Using r2SCAN in the unnamed code, the phonon-limited resistivity at 300 K and mean nearest-neighbour distance were calculated for 9 crystals that contain sodium, and the results are tabulated below.

```
crystal              resistivity from phonons at 300 K (μΩ cm)  mean nearest-neighbour distance (Å)
NaAu2 (P6/mmm)                                            4.30                                2.801
Na2F (CdI2 type)                                          4.96                                2.356
NaSr (CsCl type)                                          5.18                                3.933
NaAg2 (cubic Laves)                                       6.04                                2.960
NaAu2 (cubic Laves)                                      10.98                                2.935
BaNaTa2O6 (P4/mmm)                                       14.29                                2.178
BaNaNb2O6 (P4/mmm)                                       16.58                                2.180
NaIn (Fd-3m)                                             28.38                                3.173
NaIn2 (cubic Laves)                                      33.14                                3.248
```

NaIn2 has the highest phonon-limited resistivity at 300 K (33.14 μΩ cm), while NaAu2 (P6/mmm) has the lowest phonon-limited resistivity at 300 K (4.30 μΩ cm). The phonon-limited resistivity at 300 K does not follow the mean nearest-neighbour distance in any clear way here.